Using VASP, I obtained the formation energy and c-axis Drude plasma energy of 13 crystals that contain aluminium at the PBEsol level. These calculated values are listed in the table. The mean atomic mass is given for reference and comes from the chemical formula, not from any calculation.

\begin{tabular}{lrrr}
\hline
crystal & formation energy (eV/atom) & mean atomic mass (u) & c-axis Drude plasma energy (eV) \\
\hline
AlRu (WC type) & -0.45 & 64.03 & 10.2 \\
AlWPC (P3m1) & 0.23 & 63.45 & 8.0 \\
AlNiCu (I4mm) & -0.36 & 49.74 & 7.0 \\
Al3Ni2Pt (P4/mmm) & -0.76 & 65.57 & 6.2 \\
AlFe (CsCl type) & -0.36 & 41.41 & 5.9 \\
AlCoCu (I4mm) & -0.22 & 49.82 & 4.8 \\
AlCoNi (P3m1) & -0.14 & 48.20 & 4.1 \\
AlCoCu2 (P4mm) & -0.16 & 53.25 & 3.8 \\
Al3Fe2Ni (P-3m1) & -0.49 & 41.89 & 3.7 \\
AlNiRuMo (P4mm) & -0.31 & 70.67 & 3.6 \\
AlWCN (P3m1) & -0.27 & 59.21 & 3.1 \\
Al3Ru2 (I4/mmm) & -0.68 & 56.62 & 3.0 \\
Y3Mg2Al (P-3m1) & -0.22 & 57.05 & 2.9 \\
\hline
\end{tabular}

Across this set, the mean atomic mass does not follow the c-axis Drude plasma energy in any clear way. At 10.2 eV, the c-axis Drude plasma energy of AlRu is the highest in the table. The lowest c-axis Drude plasma energy, 2.9 eV, belongs to Y3Mg2Al.